We computed the band gaps of 16 crystals that contain gallium with HSE06@PBE in GPAW. The values are listed below. Before these calculations, the structures were relaxed with a different method, PBEsol. No calculation is needed for the mean atomic mass, which follows from the formula.

<table>
<tr><th>crystal</th><th>structure</th><th>mean atomic mass (u)</th><th>band gap (eV)</th></tr>
<tr><td>Al5GaP2N4</td><td>P31m</td><td>26.9</td><td>1.9</td></tr>
<tr><td>Ga2Si2O7</td><td>C2/c</td><td>28.0</td><td>5.8</td></tr>
<tr><td>Al2GaBP2N2</td><td>Pm</td><td>28.1</td><td>1.6</td></tr>
<tr><td>Al3Ga5N8</td><td>I-4m2</td><td>33.9</td><td>3.9</td></tr>
<tr><td>NbGaO4</td><td>Cmmm</td><td>37.8</td><td>3.5</td></tr>
<tr><td>Ga4CO4</td><td>Cmc2_1</td><td>39.4</td><td>4.2</td></tr>
<tr><td>Ga3InO6</td><td>R3</td><td>42.0</td><td>3.8</td></tr>
<tr><td>AlGa2P3</td><td>Cc</td><td>43.2</td><td>2.3</td></tr>
<tr><td>Ga6P5N</td><td>Cm</td><td>48.9</td><td>0.8</td></tr>
<tr><td>AlGa2As2P</td><td>P1</td><td>57.9</td><td>2.0</td></tr>
<tr><td>Al4GaInAs6</td><td>C222</td><td>61.8</td><td>2.0</td></tr>
<tr><td>Ga4InAs2P3</td><td>Cm</td><td>63.6</td><td>1.6</td></tr>
<tr><td>Al5Ga2InSb2As6</td><td>Pm</td><td>67.6</td><td>1.3</td></tr>
<tr><td>Al2GaIn2As5</td><td>C2</td><td>72.8</td><td>1.4</td></tr>
<tr><td>AlGa7Sb8</td><td>P-4m2</td><td>93.1</td><td>0.8</td></tr>
<tr><td>AlGaAg2Te4</td><td>I-4</td><td>102.9</td><td>1.5</td></tr>
</table>

In most cases, a higher mean atomic mass goes together with a smaller band gap. The trend does not hold for Ga4CO4 and Al5GaP2N4. Although Ga4CO4 has the higher mean atomic mass of the two (39.4 u against 26.9 u), its band gap is larger than that of Al5GaP2N4 (4.2 eV against 1.9 eV). The mean band gap is 4.3 eV for the 4 crystals that contain oxygen and 1.8 eV for all other entries. Ga2Si2O7 and Al2GaBP2N2 have nearly the same mean atomic mass (28.0 u and 28.1 u), but their band gap differs clearly: 5.8 eV for Ga2Si2O7 and 1.6 eV for Al2GaBP2N2.